Table of density and band gap, crystals that contain oxygen

Below, 11 crystals that contain oxygen with their density and band gap, each value calculated at the PBEsol level in VASP. As a rule, band gaps calculated with PBEsol come out smaller than measured.

| crystal | structure | density (g/cm³) | band gap (eV) |
|---|---|---|---|
| Hf2TiNbO8 | P-42m | 8.281 | 0.000 |
| RbOs2O6 | Fd-3m | 7.146 | 0.000 |
| ZrTiO4 | Pmc2_1 | 3.043 | 2.773 |
| ScGaIn6O12 | R3 | 6.755 | 1.690 |
| La4BiSbO4 | P4/nmm | 6.999 | 0.000 |
| Pd4SeO3 | I-42m | 8.021 | 0.000 |
| CuCrO2 | C2/m | 5.835 | 1.172 |
| In3Cu5O4 | C2/m | 6.205 | 0.000 |
| Ba4CaO5 | I4/m | 5.782 | 2.025 |
| Hf2SiO | R-3m | 11.186 | 0.000 |
| TaNb3O8 | C222 | 6.940 | 0.000 |

Crystals with a higher density tend to have a smaller band gap, though not without exceptions. ScGaIn6O12 goes against this: its density is higher than that of CuCrO2 (6.755 g/cm³ against 5.835 g/cm³), yet its band gap is larger (1.690 eV against 1.172 eV). Of all entries, Hf2SiO has the highest density, at 11.186 g/cm³. ZrTiO4 has the lowest, at 3.043 g/cm³.